**Calculated median optical transition energy and band gap for crystals that contain zinc**

We calculate the median optical transition energy and band gap of 8 crystals that contain zinc with HSE06, using VASP, and collect the results below. The formula alone sets the mean atomic mass, so this column is not a calculated result.

```
crystal            mean atomic mass (u)  median optical transition energy (eV)  band gap (eV)
Mg4ZnSnO6 (P-3m1)                    31                                  4.924            0.8
ZnCuAgSiSe4 (I-4)                    73                                  6.061            1.5
ZnCu2GeS4 (I-42m)                    49                                  6.861            1.8
Mg3ZnS4 (P-43m)                      33                                  8.220            4.1
Mg4ZnHgO6 (P-3m1)                    38                                 10.551            2.6
Zn2GeO4 (I-42d)                      38                                 12.191            3.9
Mg5ZnO6 (P-6m2)                      24                                 12.469            4.4
Zn4SiGeO8 (I-4)                      35                                 12.773            4.3
```

A larger band gap usually goes with a higher median optical transition energy in this set. Mg3ZnS4 and Mg4ZnHgO6 go the other way. Mg3ZnS4 has the larger band gap, 4.1 eV against 2.6 eV, and still its median optical transition energy is lower, 8.220 eV against 10.551 eV. Crystals that contain oxygen, 5 in all, average 10.582 eV in median optical transition energy, against 7.047 eV for the remainder.